17 crystals of two elements. Columns: densities. Values calculated with PBEsol, run in GPAW 26.7.0. Mean atomic mass is not a calculated result. It follows from the formula.

| crystal | structure | mean atomic mass (u) | density (g/cm³) |
|---|---|---|---|
| AlCu | Pmmn | 45 | 5.656 |
| NbMn | Cmmm | 74 | 8.750 |
| CdSe | rock salt | 96 | 7.160 |
| NaAs3 | R-3m | 62 | 3.116 |
| YHf | C2/m | 134 | 8.713 |
| ScS | NiAs type | 39 | 3.684 |
| Ag3Sb | Pmm2 | 111 | 9.825 |
| V3Re7 | P3m1 | 146 | 16.939 |
| IrRu2 | CdI2 type | 131 | 16.087 |
| NiCu | R-3m | 61 | 9.374 |
| InBi | rock salt | 162 | 9.064 |
| GeC | P3m1 | 42 | 5.860 |
| LiIn3 | Cu3Au type | 88 | 6.562 |
| LuHg | CsCl type | 188 | 13.399 |
| Na3Sb | Fm-3m | 48 | 3.073 |
| Si7Sn9 | Cmm2 | 79 | 4.749 |
| V3Co | Pm-3n | 53 | 7.213 |

The highest density belongs to V3Re7 (16.939 g/cm³) and the lowest to Na3Sb (3.073 g/cm³). In most rows a higher mean atomic mass goes with a higher density. Exception: CdSe has the higher mean atomic mass (96 u vs 61 u for NiCu), but its density is lower (7.160 g/cm³ vs 9.374 g/cm³). The volume per atom of CdSe is 22.194 Å³, that of NiCu is 10.827 Å³. This is why CdSe ends up less dense than NiCu despite its heavier atoms. Pair NaAs3/NiCu. Mean atomic mass: 62 u/61 u, nearly equal. Density: 3.116 g/cm³/9.374 g/cm³, clearly apart.